### Calculated band gaps of crystals of three elements

Listed are 11 crystals of three elements together with their band gaps. The values were calculated in CP2K 2026.2 with LDA. The calculations start from structures that had already been relaxed at the PBEsol level. While the other quantities are calculated, the mean atomic mass is fixed by the chemical formula.

| crystal | structure | band gap (eV) | mean atomic mass (u) |
|---|---|---|---|
| Zr6NiTe2 | P-62m | 0.0 | 95.7 |
| Fe2CoNi | P2/m | 0.0 | 57.3 |
| Ti2SiGe | P2_1/m | 0.0 | 49.1 |
| Rb2SnF6 | P-3m1 | 5.1 | 44.8 |
| MgCdO2 | P-4m2 | 0.9 | 42.2 |
| Al3In2N5 | R3m | 1.1 | 38.1 |
| YAlO3 | R32 | 4.1 | 32.8 |
| MgMnO2 | P4/mmm | 0.0 | 27.8 |
| ScAlN2 | P4/mmm | 0.6 | 25.0 |
| Al5GaN6 | P3m1 | 3.5 | 24.1 |
| MgTiB4 | Pmmm | 0.0 | 19.2 |

No consistent relation between the mean atomic mass and the band gap can be seen in these data. It is generally the case that LDA gives band gaps smaller than those measured.